Calculated elastic constant C12 and Poisson's ratio for crystals with the zinc-blende structure

We calculated the elastic constant C12 and Poisson's ratio of 8 crystals with the zinc-blende structure with PET-OMat-S, using UPET. The table collects the results.

```
crystal,C12 (GPa),Poisson's ratio
GePb,21.16,0.2218
CaTe,23.03,0.4436
GaBi,27.33,0.2784
ZnTe,33.51,0.3024
ZnSe,44.00,0.2863
ZnS,55.72,0.2921
BeS,61.44,0.2164
ZnO,113.70,0.3548
```

The Poisson's ratio ranges from 0.2164 for BeS up to 0.4436 for CaTe. Knowing the Poisson's ratio of a crystal in this table tells us little about its elastic constant C12. In ZnO 0.3548, ZnS 0.2921, ZnSe 0.2863, ZnTe 0.3024, one element moves down its group, and the Poisson's ratio shows no steady trend.